### Calculated mean nearest-neighbour distance and density for crystals that contain zinc

The table covers 9 crystals that contain zinc. Its columns give the mean nearest-neighbour distance and density, computed with MACE-MPA-0 in MACE. Unlike the other values, the mean atomic mass is simply worked out from the formula.

```json
[
  {"crystal": "ZnPt5As", "structure": "P4/mmm", "mean atomic mass (u)": 159.39, "mean nearest-neighbour distance (Å)": 2.610, "density (g/cm³)": 16.620},
  {"crystal": "MgZnAl4O8", "structure": "F-43m", "mean atomic mass (u)": 23.26, "mean nearest-neighbour distance (Å)": 1.938, "density (g/cm³)": 3.968},
  {"crystal": "Li2ZnGe", "structure": "F-43m", "mean atomic mass (u)": 37.97, "mean nearest-neighbour distance (Å)": 2.664, "density (g/cm³)": 4.330},
  {"crystal": "Zn2Cd2Te3Se", "structure": "R3m", "mean atomic mass (u)": 102.17, "mean nearest-neighbour distance (Å)": 2.668, "density (g/cm³)": 5.379},
  {"crystal": "CaZn2As2", "structure": "P-3m1", "mean atomic mass (u)": 64.14, "mean nearest-neighbour distance (Å)": 2.648, "density (g/cm³)": 4.934},
  {"crystal": "ZnCdSeS", "structure": "Pmc2_1", "mean atomic mass (u)": 72.21, "mean nearest-neighbour distance (Å)": 2.466, "density (g/cm³)": 4.824},
  {"crystal": "ZnCd3Hg2O6", "structure": "Cm", "mean atomic mass (u)": 74.98, "mean nearest-neighbour distance (Å)": 2.136, "density (g/cm³)": 8.308},
  {"crystal": "ZnCd5S6", "structure": "C2/m", "mean atomic mass (u)": 68.32, "mean nearest-neighbour distance (Å)": 2.579, "density (g/cm³)": 5.483},
  {"crystal": "ZnCuO2", "structure": "P4/mmm", "mean atomic mass (u)": 40.23, "mean nearest-neighbour distance (Å)": 2.128, "density (g/cm³)": 6.769}
]
```

- The density ranges from 3.968 g/cm³ for MgZnAl4O8 to 16.620 g/cm³ for ZnPt5As.
- Compare the mean atomic mass with the density. In most cases the crystal whose mean atomic mass is higher also has the higher density.
- ZnCdSeS and ZnCuO2 break the pattern. With 72.21 u against 40.23 u, ZnCdSeS has the higher mean atomic mass. Its density of 4.824 g/cm³ is lower than the 6.769 g/cm³ of ZnCuO2.
- The atoms of ZnCdSeS are heavier than those of ZnCuO2. Even so, ZnCdSeS is less dense. Its volume per atom is 24.86 Å³, compared with 9.87 Å³. Since density is mean atomic mass over volume per atom, the larger volume explains it fully.